### Calculated volume per atom, band gap and density of crystals that contain sulfur

The following 13 crystals that contain sulfur are shown with volume per atom, band gap and density. The calculations used WC and were run in ABINIT.

```
crystal     structure  volume per atom (Å³)  band gap (eV)  density (g/cm³)
KLiS           P4/nmm                 21.18            3.1            2.041
MgS         rock salt                 17.49            2.8            2.676
RbScS2           R-3m                 23.53            1.6            3.432
ZnS            P6_3mc                 19.20            2.1            4.214
ZrS2         P4_2/nmc                 20.07            0.7            4.285
ZrS2         fluorite                 19.81            0.0            4.340
GeS         rock salt                 19.13            0.0            4.545
CdZnS2          P-4m2                 21.84            1.3            4.599
SnS         rock salt                 23.76            0.0            5.269
Ag2S            Pn-3m                 25.40            1.6            5.399
Nb3Ag2TeS6       Amm2                 19.03            0.0            5.923
AgOsS3            R3c                 17.50            0.0            7.481
PbS         rock salt                 25.76            0.2            7.713
```

The density of ZnS (4.214 g/cm³) is close to that of ZrS2 (P4_2/nmc) (4.285 g/cm³). The band gap, though, is 2.1 eV for ZnS and 0.7 eV for ZrS2 (P4_2/nmc). The density and the band gap tend to run opposite. A higher density usually comes with a smaller band gap. Ag2S and ZrS2 (fluorite) go against this. The density of Ag2S is higher, 5.399 g/cm³ against 4.340 g/cm³. Yet its band gap is larger, 1.6 eV against 0.0 eV. PbS and GeS likewise do not follow the tendency. With 7.713 g/cm³, the density of PbS is higher than the 4.545 g/cm³ of GeS. Its band gap of 0.2 eV is nonetheless larger than 0.0 eV.

The band gaps here are from WC. They are usually smaller than measured gaps.